The following table summarises the minimum optical phonon frequency and maximum zone-centre phonon frequency without LO shift of 9 crystals of space group P6/mmm, each calculated with MACE-MPA-0 as implemented in MACE 0.3.16.

| crystal | min. optical phonon at Γ (cm⁻¹) | max. phonon at Γ, no LO shift (cm⁻¹) |
|---|---|---|
| LaIr5 | 32 | 170.87 |
| LaIr3Ge2 | 45 | 230.17 |
| LaAl3Ag2 | 79 | 320.18 |
| HfP2 | 84 | 273.14 |
| MoB2 | 332 | 768.30 |
| NbB2 | 354 | 757.92 |
| TaB2 | 387 | 739.62 |
| TiB2 | 439 | 860.21 |
| VB2 | 444 | 890.80 |

Looking down the table, one sees that the maximum zone-centre phonon frequency without LO shift mostly follows the minimum optical phonon frequency: crystals with a higher minimum optical phonon frequency usually have a higher maximum zone-centre phonon frequency without LO shift. TaB2 is an exception to this trend: its minimum optical phonon frequency is higher than that of MoB2 (387 cm⁻¹ against 332 cm⁻¹), yet its maximum zone-centre phonon frequency without LO shift is lower (739.62 cm⁻¹ against 768.30 cm⁻¹).

The series VB2 444 cm⁻¹, NbB2 354 cm⁻¹, TaB2 387 cm⁻¹ differs in a single element, taken from successive rows of one group, yet the minimum optical phonon frequency shows no steady trend along it. Of all entries, VB2 shows the highest minimum optical phonon frequency, at 444 cm⁻¹, while LaIr5 shows the lowest minimum optical phonon frequency, at 32 cm⁻¹.